Properties of crystals of space group I4mm: elastic constant C33, longitudinal speed of sound and transverse speed of sound

The table below lists the elastic constant C33, longitudinal speed of sound and transverse speed of sound of 14 crystals of space group I4mm, calculated with PET-OMat-S in UPET.

```
crystal     C33 (GPa)  longitudinal speed of sound (km/s)  transverse speed of sound (km/s)
Ti2NbC2N        519.2                               9.034                              5.27
Hf2NbCN2        492.4                               6.275                              3.59
HfTiVN3         473.2                               7.053                              3.97
NbCrWSi6        419.9                               7.451                              4.57
Mn2Fe2Co        221.8                               5.711                              3.23
CoCuPt          213.3                               4.627                              2.46
CdRhGe3         154.7                               3.611                              1.40
Cu2AgAuSn2      128.8                               3.399                              1.61
LaAl3Ni         126.3                               5.418                              3.03
SrNiGe3         119.2                               4.385                              2.38
NaRhGe3         109.3                               3.932                              1.56
HfPdBi           97.9                               3.019                              1.26
CaZn3Ga          77.4                               3.966                              1.95
BaZn3Ga          56.0                               3.368                              1.76
```

Across the table, the longitudinal speed of sound is usually higher where the elastic constant C33 is higher. Compared with SrNiGe3, CdRhGe3 has a higher elastic constant C33 (154.7 GPa versus 119.2 GPa) but a lower longitudinal speed of sound (3.611 km/s versus 4.385 km/s), contrary to the general pattern.